Computed maximum atomic spin moment and maximum gap near the Fermi level for niobium-doped crystals that contain oxygen

The values in the table below are the maximum atomic spin moment and maximum gap near the Fermi level of 8 niobium-doped crystals that contain oxygen, calculated with PBEsol using GPAW.

| crystal | crystal structure | defect | max. spin moment of an atom (μB) | max. gap near the Fermi level (eV) |
|---|---|---|---|---|
| Ni3TeO6 | R3 | Nb-doped, cell of 40 atoms | 1.48 | 0.22 |
| Hf2SiGeO8 | I-4 | Nb-doped, cell of 24 atoms | 0.72 | 3.02 |
| Zr3HfO8 | I-42m | Nb-doped, cell of 48 atoms | 0.69 | 3.41 |
| ZrO2 | P4_2/nmc | Nb-doped, cell of 24 atoms | 0.68 | 3.46 |
| HfO2 | P2_1/c | Nb-doped, cell of 24 atoms | 0.64 | 3.09 |
| TiSi2O6 | C2 | Nb-doped, cell of 36 atoms | 0.62 | 4.20 |
| TiWO5 | Cc | Nb-doped, cell of 28 atoms | 0.13 | 1.87 |
| TeSO6 | R-3 | Nb-doped, cell of 32 atoms | 0.04 | 1.55 |

I looked for a link between the maximum atomic spin moment and the maximum gap near the Fermi level, but within this table there is none that stands out. The maximum atomic spin moment ranges from 0.04 μB for Nb-doped TeSO6 up to 1.48 μB for Nb-doped Ni3TeO6.